Calculation setup: PBE, code VASP. The table gives band gap, lattice parameter a and minimum optical phonon frequency for 7 crystals of space group P4mm that contain iodine.

| crystal | band gap (eV) | a (Å) | min. optical phonon at Γ (cm⁻¹) |
|---|---|---|---|
| Hf2Ge2PI | 0.00 | 3.6761 | 68 |
| CsRbICl | 4.06 | 5.1099 | 24 |
| Hf2Sn2PI | 0.00 | 4.0127 | 55 |
| CsNaHI | 3.06 | 4.4283 | 29 |
| Hf2Si2PI | 0.00 | 3.5805 | 70 |
| RbNaHI | 3.28 | 4.3422 | 34 |
| KNaHI | 3.48 | 4.2751 | 38 |

Lattice parameter a ranges from 3.5805 Å for Hf2Si2PI to 5.1099 Å for CsRbICl. Ranked by lattice parameter a, the list is the ranking by minimum optical phonon frequency read backwards. Calculations of this kind don't show whether all of these crystals can be made. Some of them exist only on paper.